Crystals of space group Amm2 compared by mean nearest-neighbour distance, formation energy and Young's modulus

We calculated the mean nearest-neighbour distance, formation energy and Young's modulus of 12 crystals of space group Amm2 with PET-OMAD-S, running the calculations in UPET. The table gathers the results.

| crystal | mean nearest-neighbour distance (Å) | formation energy (eV/atom) | Young's modulus (GPa) |
|---|---|---|---|
| Al2InBSb2As2 | 2.386 | 0.0593 | 78.16 |
| AgAu2Pt3 | 2.762 | 0.0255 | 141.56 |
| Al2Ga2Sb3P | 2.519 | −0.1583 | 73.39 |
| TiAl4W | 2.683 | −0.2302 | 189.39 |
| TiAl4Mo | 2.681 | −0.3019 | 185.36 |
| Al4GaIn3As8 | 2.492 | −0.3164 | 77.47 |
| Ta2Si3Ge | 2.687 | −0.4151 | 261.73 |
| Pd2Pt4Ge3 | 2.501 | −0.4433 | 108.79 |
| Sc3ZrB2C4 | 1.779 | −0.6598 | 194.33 |
| LaHfPt2 | 2.833 | −0.9696 | 84.56 |
| Cs5KS6 | 2.740 | −0.9936 | 17.79 |
| Zr3HfCN3 | 2.266 | −1.7610 | 361.22 |

For mean nearest-neighbour distance and Young's modulus, this table shows no clear relation. The highest Young's modulus belongs to Zr3HfCN3 (361.22 GPa), the lowest to Cs5KS6 (17.79 GPa).